Listed below are 8 crystals of space group P4/mmm that contain nitrogen with their elastic constant C11, mean nearest-neighbour distance and elastic constant C13, as computed with PBEsol in VASP 6.6.1.

\begin{tabular}{lrrr}
\hline
crystal & C11 (GPa) & mean nearest-neighbour distance (Å) & C13 (GPa) \\
\hline
In2AgN & 70.4 & 2.24 & 33 \\
Li5MoP2N & 132.4 & 2.16 & 30 \\
Y2Sc5GaN8 & 364.5 & 2.22 & 115 \\
Y2Sc5InN8 & 367.9 & 2.28 & 111 \\
BaTaNO2 & 391.7 & 2.22 & 99 \\
Ti2SnBrN3 & 396.9 & 2.21 & 70 \\
Sc3AlN4 & 442.0 & 2.12 & 122 \\
NbMoN2 & 500.6 & 2.16 & 162 \\
\hline
\end{tabular}

The elastic constant C11 is highest for NbMoN2, at 500.6 GPa, and lowest for In2AgN, at 70.4 GPa. Where the elastic constant C13 is higher, the elastic constant C11 is mostly higher too. Contrary to this tendency, the elastic constant C11 of Y2Sc5GaN8 (364.5 GPa) is lower than that of Ti2SnBrN3 (396.9 GPa), even though the elastic constant C13 of Y2Sc5GaN8 (115 GPa) is higher than that of Ti2SnBrN3 (70 GPa).